Calculated work function and density of states near the Fermi level for films that contain tungsten

The table below lists the work function and density of states near the Fermi level of 10 films that contain tungsten, all calculated with r2SCAN in VASP. Before these calculations, the structures had already been relaxed with LDA.

| crystal | crystal structure | film | work function (eV) | DOS within 0.2 eV of the Fermi level (states/eV per atom) |
|---|---|---|---|---|
| TiWO4(100) | I-4m2 | 5.8 Å | 4.06 | 0.296 |
| Ta3W2N5(11-20) | – | 7 Å, W at the surface | 4.94 | 0.464 |
| AlCoW(0001) | P3_112 | 10.7 Å | 4.59 | 0.571 |
| W3Mo2(100) | C2/m | 19.2 Å | 4.36 | 0.611 |
| Nb2W3Mo2(100) | C2/m | 14.8 Å | 3.84 | 0.632 |
| Al5W(10-10) | P6_322 | 4.2 Å | 4.57 | 0.656 |
| W3Mo(010) | Cmmm | 6.7 Å | 4.85 | 0.768 |
| W2Mo(110) | Cmme | 6.4 Å | 4.35 | 0.885 |
| NbW(010) | Cmmm | 6.7 Å | 4.78 | 0.893 |
| TiTaW2(010) | Cmm2 | 9.0 Å | 4.83 | 1.123 |

In this table the density of states near the Fermi level and the work function show no clear relation to each other. Ta3W2N5(11-20) has the largest work function in the table, at 4.94 eV, and Nb2W3Mo2(100) has the smallest work function, at 3.84 eV.